# Progress table: effective electron mass and lattice parameter a of crystals of space group P3m1 that contain tellurium

So far I have finished 9 crystals of space group P3m1 that contain tellurium. The table shows their effective electron mass and lattice parameter a, all calculated with LDA in SIESTA.

| crystal | electron mass (mₑ) | a (Å) |
|---|---|---|
| ZnCdHgTe3 | 0.03 | 4.422 |
| ZnCdTe2 | 0.07 | 4.401 |
| MgZnTe2 | 0.12 | 4.392 |
| Zn3Cd3Te5Se | 0.07 | 4.364 |
| Pb3TeSeS | 0.12 | 4.328 |
| Mg3TeSeS | 0.20 | 4.229 |
| Zn4TeSe2S | 0.11 | 3.997 |
| Ga4TeSe2S | 0.10 | 3.777 |
| W3MoTe2Se6 | 0.53 | 3.327 |

Of the crystals in the table, W3MoTe2Se6 has the largest effective electron mass (0.53 mₑ) and ZnCdHgTe3 the smallest effective electron mass (0.03 mₑ). Broadly, a crystal with a larger effective electron mass has a smaller lattice parameter a in these results. The trend does not hold for MgZnTe2 and Ga4TeSe2S. Although the effective electron mass of MgZnTe2 is larger (0.12 mₑ compared with 0.10 mₑ), its lattice parameter a of 4.392 Å is larger than the 3.777 Å of Ga4TeSe2S. I split the table: the mean effective electron mass is 0.08 mₑ for the 5 crystals that contain zinc and 0.24 mₑ for the remaining ones.